# Band gaps of crystals that contain oxygen

Below are 7 crystals that contain oxygen. The columns give their band gaps. These values come from revPBE calculations in VASP. The crystal structures were relaxed beforehand with r2SCAN. The column for mean atomic mass needs no calculation. It follows directly from the formula.

| crystal | structure | mean atomic mass (u) | band gap (eV) |
|---|---|---|---|
| HfO2 | P4_2/mnm | 70.16 | 4.0 |
| ZrHf3O8 | Cmmm | 62.89 | 3.8 |
| Ta2O5 | Cmmm | 63.13 | 2.2 |
| Cu2O | Cmcm | 47.70 | 0.5 |
| KRu2BiO6 | P4/mmm | 54.62 | 0.0 |
| RbRu2BiO6 | P4/mmm | 59.26 | 0.0 |
| NaNbSnBiO6 | F-43m | 53.96 | 0.0 |

Consider the 3 crystals that contain bismuth. On average their band gap is 0.0 eV. The other crystals average 2.6 eV. The band gap mostly grows with the mean atomic mass. A few crystals may break this pattern. KRu2BiO6 and Cu2O go against this tendency. KRu2BiO6 has the higher mean atomic mass, 54.62 u against 47.70 u. Yet its band gap is smaller, 0.0 eV against 0.5 eV.

With revPBE, calculated band gaps tend to be smaller than measured band gaps.